The table lists the maximum zone-centre phonon frequency without LO shift and Poisson's ratio of 10 crystals that contain antimony, calculated with PET-OMAD-S in UPET.

| crystal | max. phonon at Γ, no LO shift (cm⁻¹) | Poisson's ratio |
|---|---|---|
| KPbSb (P4/nmm) | 107.24 | 0.407 |
| AuPdSnSb (P3m1) | 187.99 | 0.375 |
| In7Sb4As3 (Cm) | 205.83 | 0.303 |
| TaNbSb2 (Cm) | 244.51 | 0.299 |
| Ga2In2Sb3P (R3m) | 328.02 | 0.306 |
| AlIn2SbAs2 (Cm) | 332.82 | 0.295 |
| Al2In4Sb2AsP3 (Cm) | 407.86 | 0.307 |
| InBSb2 (R3m) | 517.11 | 0.322 |
| AlInSbN (P3m1) | 655.96 | 0.394 |
| Al3In2Sb2N3 (Cm) | 671.74 | 0.332 |

In this table, Poisson's ratio and maximum zone-centre phonon frequency without LO shift show no clear relation.